# Crystals that contain silicon and their volume per atom and density

The table that follows gathers 12 crystals that contain silicon together with their volume per atom and density. The values are not measured but calculated, with SevenNet-0 as implemented in SevenNet 0.13.0. Note that only the mean atomic mass is not calculated here: it is determined by the formula.

\begin{tabular}{lrrrr}
\hline
crystal & structure & volume per atom (Å³) & mean atomic mass (u) & density (g/cm³) \\
\hline
Co6PdPtSi8 & R3 & 11.8 & 55 & 7.709 \\
CoNi3Si2 & Pmc2\_1 & 10.9 & 49 & 7.396 \\
Si3Ge2 & Cm & 21.6 & 46 & 3.530 \\
CoNiRuSi6 & I4mm & 13.8 & 43 & 5.163 \\
Co3RuSi8 & R-3m & 13.4 & 42 & 5.183 \\
Ca2SiGeSn2O10 & C2 & 13.0 & 36 & 4.602 \\
HfSi3O8 & P2 & 8.9 & 33 & 6.048 \\
Ti2SiSnO8 & I-4m2 & 11.1 & 31 & 4.611 \\
SiS2 & rutile & 18.1 & 31 & 2.819 \\
LiAlSiGeO6 & C2 & 10.5 & 23 & 3.635 \\
Si6GeCO16 & P-4 & 14.0 & 21 & 2.508 \\
SiO2 & P2\_1 & 15.7 & 20 & 2.112 \\
\hline
\end{tabular}

The density ranges from 2.112 g/cm³ for SiO2 to 7.709 g/cm³ for Co6PdPtSi8. A higher density goes, in most cases, with a higher mean atomic mass. A counterexample: HfSi3O8 (density 6.048 g/cm³, mean atomic mass 33 u) and Si3Ge2 (density 3.530 g/cm³, mean atomic mass 46 u). The density of HfSi3O8 is higher, yet its mean atomic mass is lower. Despite its heavier atoms, Si3Ge2 is less dense than HfSi3O8. The reason is the volume per atom, 21.6 Å³ for Si3Ge2 and 8.9 Å³ for HfSi3O8. I have separated the 4 crystals that contain cobalt from the rest. Their mean density is 6.363 g/cm³, against 3.733 g/cm³ for the others.